For each of 6 crystals that contain scandium, the table gives the formation energy and Poisson's ratio, computed with MACE-MPA-0 using the MACE 0.3.16 code.

```
crystal    structure  formation energy (eV/atom)  Poisson's ratio
ScZrAl6        Fm-3m                     −0.4603           0.2404
YSc2In2N5       C2/m                     −1.0022           0.2402
YSc2In2N5       C2/c                     −1.0080           0.2426
ScAgS2         I-42d                     −1.1077           0.4251
Sc3GaN4         C2/m                     −1.4484           0.2468
ScGa2InO6         R3                     −2.3098           0.3075
```

The formation energy spans the range from −2.3098 eV/atom for ScGa2InO6 to −0.4603 eV/atom for ScZrAl6. The Poisson's ratio and the formation energy pull in opposite directions for most of these crystals, a higher Poisson's ratio generally coming with a lower formation energy. One pair that breaks the pattern is ScZrAl6 and YSc2In2N5 (C2/m). Although ScZrAl6 has a higher Poisson's ratio (0.2404, compared with 0.2402 for YSc2In2N5 (C2/m)), its formation energy is higher (−0.4603 eV/atom, compared with −1.0022 eV/atom).